Below are 11 titanium-doped crystals that contain oxygen with their distance to the site's neighbours and change in volume per atom. The values come from calculations with PBEsol, run in the unnamed plane-wave code.

| crystal | crystal structure | defect | mean distance to neighbours (Å) | change in volume (%) |
|---|---|---|---|---|
| Hf2CO | R-3m | Ti-doped, cell of 28 atoms | 2.2571 | −1.1 |
| AlBiO3 | R3c | Ti-doped, cell of 40 atoms | 2.1564 | −1.4 |
| LuGaO3 | P6_3cm | Ti-doped, cell of 30 atoms | 2.1385 | −2.1 |
| Nb4O5 | P4_2/nmc | Ti-doped, cell of 36 atoms | 2.0666 | −0.6 |
| TaAgO3 | R-3c | Ti-doped, cell of 40 atoms | 1.9814 | −1.0 |
| ZnWO4 | P2/c | Ti-doped, cell of 24 atoms | 1.9800 | −1.0 |
| Al4Bi2O9 | Pbam | Ti-doped, cell of 30 atoms | 1.9667 | −1.2 |
| AlInO3 | P6_3/mmc | Ti-doped, cell of 40 atoms | 1.9307 | 1.8 |
| ZnGaNO | Pca2_1 | Ti-doped, cell of 32 atoms | 1.9061 | 1.3 |
| WO3 | P4/nmm | Ti-doped, cell of 32 atoms | 1.9014 | 0.0 |
| Ba3SiO5 | I4/mcm | Ti-doped, cell of 36 atoms | 1.8008 | 1.4 |

- The change in volume per atom and the distance to the site's neighbours tend to run opposite. A larger change in volume per atom usually comes with a smaller distance to the site's neighbours.
- An exception is Ti-doped Nb4O5. It has a larger change in volume per atom than Ti-doped Al4Bi2O9 (−0.6 % and −1.2 %), yet a larger distance to the site's neighbours (2.0666 Å and 1.9667 Å).
- Ti-doped Hf2CO and Ti-doped LuGaO3 break the tendency too. Ti-doped Hf2CO has the larger change in volume per atom, −1.1 % against −2.1 %. Yet its distance to the site's neighbours is larger: 2.2571 Å against 2.1385 Å.
- At 1.8 %, the change in volume per atom of Ti-doped AlInO3 is the largest here. The change in volume per atom of Ti-doped LuGaO3, −2.1 %, is the smallest.